Here we have calculated the elastic constant C44 and elastic constant C13 for 18 crystals that contain cobalt, using PBE as the method and the unnamed code as the program, and collected the results in a table.

\begin{tabular}{lrrr}
\hline
crystal & structure & C44 (GPa) & C13 (GPa) \\
\hline
Li2MnCoP2 & P-4m2 & 34.2 & 41 \\
Al4CoAg & R-3m & 35.7 & 75 \\
HfCoO3 & R-3 & 37.3 & 97 \\
CoCu & WC type & 46.8 & 86 \\
Be12Co & I4/mmm & 69.1 & 32 \\
MgCoO3 & R-3 & 77.5 & 98 \\
InFe2Co & P4/mmm & 80.7 & 110 \\
V2MnCoAs2 & R3m & 80.9 & 123 \\
LuMnCoSi2 & I-4m2 & 85.2 & 113 \\
Co3IrSi4 & R3 & 94.5 & 156 \\
HfCoNiSi2 & I-4m2 & 100.5 & 140 \\
TaAlCo2 & P4/mmm & 117.0 & 148 \\
ZnFe2Co & P4/mmm & 120.2 & 145 \\
Al2CoRh & P4/mmm & 121.8 & 124 \\
Al2CoRu & P4/mmm & 123.1 & 131 \\
Co6MoSi6 & P6/mmm & 123.7 & 119 \\
MnFe6Co & P4/mmm & 129.2 & 155 \\
AlCo2W & P4/mmm & 171.7 & 155 \\
\hline
\end{tabular}

- As a rule of thumb for this table, a higher elastic constant C44 mostly comes with a higher elastic constant C13, even if not every pair of crystals follows it.
- We should not expect the rule to hold for every pair. For Co6MoSi6 and Co3IrSi4, the elastic constant C44 values are 123.7 GPa and 94.5 GPa, so Co6MoSi6 has the higher one, but the elastic constant C13 values are 119 GPa and 156 GPa, and the elastic constant C13 of Co6MoSi6 is lower.
- Reading down the column, we find that the elastic constant C44 is highest for AlCo2W, at 171.7 GPa, and lowest for Li2MnCoP2, at 34.2 GPa.